The maximum zone-centre phonon frequency without LO shift and effective hole mass given here for 12 crystals that contain sulfur are results of PBE calculations carried out with VASP.

| crystal | structure | max. phonon at Γ, no LO shift (cm⁻¹) | hole mass (mₑ) |
|---|---|---|---|
| BeAl2P2S | P-6m2 | 877.6 | 0.41 |
| BaTiSO2 | Pm | 752.1 | 0.74 |
| CsS2O6 | R-3m | 733.2 | 0.82 |
| LiBS2 | I-42d | 670.4 | 0.49 |
| Li6S2ICl | P4/mmm | 580.4 | 0.94 |
| Ag5PS4Cl2 | Amm2 | 483.9 | 1.43 |
| LiNbS3 | R3c | 437.1 | 0.78 |
| Tl3AsSe2S | Cm | 328.0 | 0.45 |
| KLi4Ag3S4 | P-43m | 323.5 | 0.50 |
| Y4CdAs4S | R3m | 311.2 | 1.77 |
| ZnHgS2 | P3m1 | 307.1 | 0.17 |
| CaZn2TeS2 | Imm2 | 297.6 | 0.86 |

Y4CdAs4S has the largest effective hole mass of the table, 1.77 mₑ, and ZnHgS2 the smallest, 0.17 mₑ. The maximum zone-centre phonon frequency without LO shift and the effective hole mass do not appear to be related in any clear way here. Despite almost equal values of maximum zone-centre phonon frequency without LO shift, 311.2 cm⁻¹ for Y4CdAs4S and 307.1 cm⁻¹ for ZnHgS2, the effective hole mass is 1.77 mₑ for the one and 0.17 mₑ for the other.